The table lists the band gap and ionisation energy of 9 films with (110) faces, calculated with r2SCAN in GPAW.

```json
[
  {"crystal": "BiVO4(110)", "crystal structure": "I4_1/amd", "film": "5.2 Å", "band gap (eV)": 3.6, "ionisation energy (eV)": 8.0},
  {"crystal": "Cd3TeSe2(110)", "crystal structure": "Cmc2_1", "film": "13.0 Å", "band gap (eV)": 1.6, "ionisation energy (eV)": 5.8},
  {"crystal": "InSb(110)", "crystal structure": "zinc blende", "film": "13.8 Å", "band gap (eV)": 0.8, "ionisation energy (eV)": 4.7},
  {"crystal": "TiRhAs(110)", "crystal structure": "–", "film": "8 Å, As at the surface", "band gap (eV)": 0.1, "ionisation energy (eV)": 4.1},
  {"crystal": "KCl(110)", "crystal structure": "rock salt", "film": "13.3 Å", "band gap (eV)": 5.2, "ionisation energy (eV)": 6.1},
  {"crystal": "Ge(110)", "crystal structure": "diamond", "film": "18.3 Å, H-capped", "band gap (eV)": 0.7, "ionisation energy (eV)": 4.3},
  {"crystal": "Ga2GeS(110)", "crystal structure": "I-42d", "film": "7.9 Å", "band gap (eV)": 1.2, "ionisation energy (eV)": 5.1},
  {"crystal": "HgS(110)", "crystal structure": "zinc blende", "film": "4.2 Å", "band gap (eV)": 1.5, "ionisation energy (eV)": 5.8},
  {"crystal": "CdS(110)", "crystal structure": "zinc blende", "film": "12.4 Å", "band gap (eV)": 1.9, "ionisation energy (eV)": 6.3}
]
```

In general, a larger band gap goes with a higher ionisation energy in this table. Compare KCl(110) and BiVO4(110): the band gap is 5.2 eV for KCl(110) and 3.6 eV for BiVO4(110), so KCl(110) has the larger band gap. Its ionisation energy is nevertheless lower, at 6.1 eV against 8.0 eV. At 8.0 eV, the ionisation energy of BiVO4(110) is the highest in the set. The ionisation energy of TiRhAs(110), 4.1 eV, is the lowest.